### Computed density, lattice parameter a and minimum direct gap of selected crystals of space group R-3c that contain oxygen

The following density, lattice parameter a and minimum direct gap of 9 crystals of space group R-3c that contain oxygen come from calculations I ran in SIESTA with AM05. Unlike the other columns, the mean atomic mass is fixed by the formula.

| crystal | density (g/cm³) | a (Å) | minimum direct gap (eV) | mean atomic mass (u) |
|---|---|---|---|---|
| La2O3 | 6.233 | 6.22 | 4.107 | 65.2 |
| In2O3 | 7.044 | 5.57 | 1.007 | 55.5 |
| LaAlO3 | 6.533 | 5.36 | 3.917 | 42.8 |
| LuBO3 | 6.897 | 4.92 | 5.383 | 46.8 |
| InBO3 | 5.400 | 4.89 | 3.047 | 34.7 |
| ScBO3 | 3.466 | 4.76 | 4.261 | 20.8 |
| ZnCO3 | 4.437 | 4.67 | 4.785 | 25.1 |
| GaBO3 | 4.894 | 4.61 | 3.936 | 25.7 |
| AlBO3 | 3.574 | 4.49 | 5.833 | 17.2 |

Where the mean atomic mass is higher, the lattice parameter a tends to be larger too. The tendency does not hold for GaBO3 and ScBO3. Although GaBO3 has the higher mean atomic mass, 25.7 u compared with 20.8 u, its lattice parameter a of 4.61 Å is smaller than the 4.76 Å of ScBO3. La2O3 has the largest lattice parameter a in the table, at 6.22 Å, and AlBO3 the smallest, at 4.49 Å. I find a steady increase in lattice parameter a as one element moves down its group: AlBO3 4.49 Å, GaBO3 4.61 Å, InBO3 4.89 Å. Averaged over the 5 crystals that contain boron, the lattice parameter a is 4.73 Å. For the rest it is 5.46 Å.